Listed here are 10 films that contain bromine with their surface energy and mean nearest-neighbour distance, calculated with PET-OMAD-S in UPET.

```
crystal            crystal structure    film  surface energy (J/m²)  mean nearest-neighbour distance (Å)
RbBr(110)                  CsCl type  11.5 Å                  0.160                                3.484
PbBr2(100)                    rutile  14.1 Å                  0.142                                2.909
CuAgBr2(11-20)                   R3m   4.1 Å                  0.098                                2.399
MgSn2Br6(10-10)                P-31m   6.1 Å                  0.184                                2.690
AlSnBrN2(100)                  I-4m2   7.4 Å                  0.725                                1.993
CuBr(110)                zinc blende   4.0 Å                  0.116                                2.332
CsSrBr3(100)                    Pnma   8.4 Å                  0.197                                3.039
Ca2BrCl3(11-20)                P-6m2  11.8 Å                  0.123                                2.646
CdBiBrO2(010)                 P2_1/m   8.4 Å                  0.453                                2.242
Na4TlBrCl4(11-20)               R-3m   4.1 Å                  0.217                                2.676
```

The highest surface energy in the table is that of AlSnBrN2(100), 0.725 J/m². The lowest is that of CuAgBr2(11-20), 0.098 J/m². Across the table, the surface energy does not predict the mean nearest-neighbour distance in any clear way.